The table lists the density and mean nearest-neighbour distance of 8 crystals that contain mercury, as calculated with LDA in GPAW. The column of mean atomic mass requires no calculation, as it is determined by the formula.

```
crystal    structure  mean atomic mass (u)  density (g/cm³)  mean nearest-neighbour distance (Å)
Zn2HgS3         Imm2                  71.3              5.8                               2.3237
MgHg2SeS2       P3m1                  94.8              6.3                               2.5034
Ga2HgSe4         I-4                  93.7              6.4                               2.4421
Ba2Hg         I4/mmm                 158.4              6.5                               3.4612
ZnHgSe2         P3m1                 106.0              7.2                               2.4676
ZnHgTeSe        Pmm2                 118.1              7.2                               2.5341
CdHg4Te5        Imm2                 155.3              7.8                               2.7758
Hg2TeSe        P-4m2                 151.9              8.3                               2.6831
```

The table shows a tendency for the density to be higher in crystals whose mean atomic mass is higher. An exception is found in Ba2Hg and Hg2TeSe: although the mean atomic mass of Ba2Hg is higher (158.4 u against 151.9 u), its density is lower than that of Hg2TeSe (6.5 g/cm³ against 8.3 g/cm³).

The heavier atoms of Ba2Hg would by themselves raise its density. Its volume per atom, however, is 40.703 Å³, against 30.578 Å³ for Hg2TeSe, and this is what makes Ba2Hg the less dense of the two. For the 3 crystals that contain tellurium, the density averages 7.8 g/cm³. The other crystals average 6.4 g/cm³.